### Crystals of three elements and their mean nearest-neighbour distance and transverse speed of sound

The table below lists 11 crystals of three elements with their mean nearest-neighbour distance and transverse speed of sound. All values were calculated with PET-OMat-S in UPET.

```
crystal               mean nearest-neighbour distance (Å)  transverse speed of sound (km/s)
MnFeCo (Cmmm)                                       2.451                               3.1
Hf2W3Si10 (C2/m)                                    2.619                               3.5
Al3Cu3Ru4 (C2/m)                                    2.528                               2.8
VZnNi (Imm2)                                        2.552                               2.6
LuZrHf2 (Pmm2)                                      3.182                               2.2
Hf3WO8 (P-4m2)                                      2.103                               3.0
Si3Sn2C3 (Cm)                                       1.918                               3.8
HfVSi (half-Heusler)                                2.647                               1.4
Ta2Co3Ru3 (Pmmm)                                    2.643                               2.9
Co5Ni2Pt3 (P4/mmm)                                  2.560                               2.8
CuAuSn2 (P-6m2)                                     2.677                               1.6
```

Among these crystals, LuZrHf2 has the largest mean nearest-neighbour distance (3.182 Å) and Si3Sn2C3 the smallest (1.918 Å). If you compare pairs of crystals, the one with the larger mean nearest-neighbour distance mostly has the lower transverse speed of sound. Not every pair follows this. For Hf2W3Si10 the mean nearest-neighbour distance is 2.619 Å and the transverse speed of sound is 3.5 km/s. For Al3Cu3Ru4 they are 2.528 Å and 2.8 km/s. So the larger mean nearest-neighbour distance here comes with the higher transverse speed of sound. Likewise, Ta2Co3Ru3 and VZnNi do not follow the pattern. Although the mean nearest-neighbour distance of Ta2Co3Ru3 (2.643 Å) is larger than that of VZnNi (2.552 Å), the transverse speed of sound of Ta2Co3Ru3 (2.9 km/s) is higher than that of VZnNi (2.6 km/s). Compare Hf2W3Si10 and HfVSi. Their mean nearest-neighbour distance is close (2.619 Å versus 2.647 Å), while their transverse speed of sound is not (3.5 km/s versus 1.4 km/s).